Here we look at 9 crystals with the cubic perovskite structure. The table shows their minimum direct gaps. We calculated these values with HSE06@PBE, using GPAW 26.7.0. All structures had been relaxed in advance. That relaxation used LDA, a different method. The column with the mean atomic mass needs no calculation. You can get it from the formula alone.

| crystal | mean atomic mass (u) | minimum direct gap (eV) |
|---|---|---|
| CsPbI3 | 144 | 1.32 |
| CsPbBr3 | 116 | 1.89 |
| CsPbF3 | 79 | 3.32 |
| PbZrO3 | 69 | 3.49 |
| BaZrO3 | 55 | 5.33 |
| CaHfO3 | 53 | 5.94 |
| NaTaO3 | 50 | 4.90 |
| LaAlO3 | 43 | 5.36 |
| CaSnO3 | 41 | 4.98 |

A pattern appears when we sort by minimum direct gap. As the minimum direct gap becomes larger, the mean atomic mass mostly becomes lower. Some crystals may break the pattern. Here is one exception. The minimum direct gap of CaHfO3 is 5.94 eV, and that of CaSnO3 is 4.98 eV. So CaHfO3 has the larger minimum direct gap. But the mean atomic mass of CaHfO3 is higher: 53 u, compared with 41 u for CaSnO3. Which crystal has the largest minimum direct gap? The answer is CaHfO3, with 5.94 eV. The smallest minimum direct gap is found for CsPbI3, with 1.32 eV.